This table gives calculated volume per atom and density for 13 crystals of space group P-4m2. The calculations used PET-MAD-S 1.6 and were run in UPET 0.3.1. The mean atomic mass comes straight from the formula, not from the calculations.

| crystal | volume per atom (Å³) | mean atomic mass (u) | density (g/cm³) |
|---|---|---|---|
| KTiCuN2 | 15.997 | 35.70 | 3.706 |
| NaTiCuN2 | 14.121 | 32.48 | 3.820 |
| Si2GeSn | 24.323 | 61.88 | 4.224 |
| AlBAs2 | 18.177 | 46.91 | 4.285 |
| RbTiCuN2 | 16.821 | 44.98 | 4.440 |
| Ge3Sn | 25.992 | 84.15 | 5.376 |
| La3Sc3In2C2 | 23.784 | 80.53 | 5.622 |
| InCuSe2 | 24.575 | 84.08 | 5.681 |
| CdHgS2 | 25.783 | 94.28 | 6.072 |
| Ni2HN | 8.419 | 33.10 | 6.529 |
| HfGeO4 | 10.604 | 52.52 | 8.224 |
| HfMoC2 | 14.160 | 74.62 | 8.750 |
| ScZrNi3Ru3 | 13.940 | 76.93 | 9.165 |

The range of volume per atom runs from 8.419 Å³ for Ni2HN up to 25.992 Å³ for Ge3Sn. As a rule, a larger volume per atom comes with a higher mean atomic mass here, with some exceptions. AlBAs2 and ScZrNi3Ru3 go against this. AlBAs2 has the larger volume per atom (18.177 Å³ against 13.940 Å³), yet its mean atomic mass is lower (46.91 u against 76.93 u). NaTiCuN2 and ScZrNi3Ru3 have nearly the same volume per atom (14.121 Å³ and 13.940 Å³) but clearly different mean atomic mass (32.48 u and 76.93 u). Along NaTiCuN2 14.121 Å³, KTiCuN2 15.997 Å³, RbTiCuN2 16.821 Å³, where only one element changes down its group, the volume per atom climbs step by step.